Computed formation energy and Debye temperature, crystals that contain scandium

Calculated values of formation energy and Debye temperature follow for 9 crystals that contain scandium. Method: PET-OMAD-S. Program: UPET.

| crystal | formation energy (eV/atom) | elastic Debye temperature (K) |
|---|---|---|
| LuScIn2N4 (P2/m) | -0.8381 | 507.9 |
| Sc3GaSi (Pm-3m) | -0.1939 | 398.2 |
| Y2ScInN4 (Cm) | -1.3881 | 556.8 |
| Sc3Ta3AlGaN2 (Amm2) | -0.9136 | 384.4 |
| ScIn3N4 (Pm-3m) | -0.3599 | 542.5 |
| Y6ScGaN8 (P2/m) | -1.6330 | 572.1 |
| ScHf2N3 (Immm) | -2.0624 | 577.7 |
| Sc4GaInN6 (Cm) | -1.3613 | 678.5 |
| ScZrGa2Ge2 (Amm2) | -0.6399 | 341.4 |

A higher Debye temperature tends to go with a lower formation energy, though not in every case. One exception: ScIn3N4 has a higher Debye temperature than Sc3Ta3AlGaN2, 542.5 K against 384.4 K, but a higher formation energy, -0.3599 eV/atom against -0.9136 eV/atom. Sc4GaInN6 has the highest Debye temperature in the table, at 678.5 K, and ScZrGa2Ge2 the lowest, at 341.4 K.